Minimum direct gap and effective electron mass of crystals of three elements

The following table gives calculated values of minimum direct gap and effective electron mass for 9 crystals of three elements. All calculations used PBE+D4 and were run in VASP 6.6.1.

| crystal | minimum direct gap (eV) | electron mass (mₑ) |
|---|---|---|
| Li2MgO2 (P-3m1) | 5.0 | 0.52 |
| Mg2BrCl3 (P3m1) | 4.6 | 0.36 |
| CsCdF3 (cubic perovskite) | 4.2 | 0.41 |
| Zn2BrCl3 (P3m1) | 3.2 | 0.35 |
| KAgCl2 (P-3m1) | 2.7 | 0.39 |
| RbLi2Sb (Heusler) | 1.5 | 0.42 |
| GaInS2 (R3m) | 0.9 | 0.16 |
| InAlSb2 (P-4m2) | 0.5 | 0.04 |
| GaInSe3 (R3m) | 0.4 | 0.09 |

In general, the larger the effective electron mass, the larger the minimum direct gap, although the trend is not strict. The trend does not hold for every pair. RbLi2Sb has the larger effective electron mass (0.42 mₑ against 0.36 mₑ), yet its minimum direct gap is smaller than that of Mg2BrCl3 (1.5 eV against 4.6 eV).